For 9 crystals that contain aluminium we calculated the formation energy and minimum direct gap with PBE in SIESTA 5.4.2, and the results are in the table below. Keep in mind that the mean atomic mass is worked out from the formula alone.

| crystal | mean atomic mass (u) | formation energy (eV/atom) | minimum direct gap (eV) |
|---|---|---|---|
| AlGa4As4P (R3m) | 63.7 | −0.40 | 0.55 |
| AlIn2N3 (P3m1) | 49.8 | −0.42 | 0.30 |
| Al2GaInN4 (Pmm2) | 36.8 | −0.71 | 1.28 |
| AlBiO4 (P3_221) | 50.0 | −1.33 | 1.28 |
| ScAlN2 (P4/mmm) | 25.0 | −1.61 | 0.72 |
| Zn3AlGaO6 (R3m) | 35.3 | −1.86 | 1.33 |
| AlInCdO4 (R3m) | 45.5 | −1.97 | 1.03 |
| AlInO3 (Cm) | 38.0 | −2.12 | 1.99 |
| LaMgAlO4 (I4mm) | 36.3 | −2.48 | 2.44 |

There is a rough trend that the minimum direct gap is smaller where the formation energy is higher. Al2GaInN4 and ScAlN2 go the other way. Although the formation energy of Al2GaInN4 (−0.71 eV/atom) is higher than that of ScAlN2 (−1.61 eV/atom), the minimum direct gap of Al2GaInN4 (1.28 eV) is larger than that of ScAlN2 (0.72 eV). If we split the table, the 5 crystals that contain oxygen average −1.95 eV/atom in formation energy, and the remaining ones −0.79 eV/atom.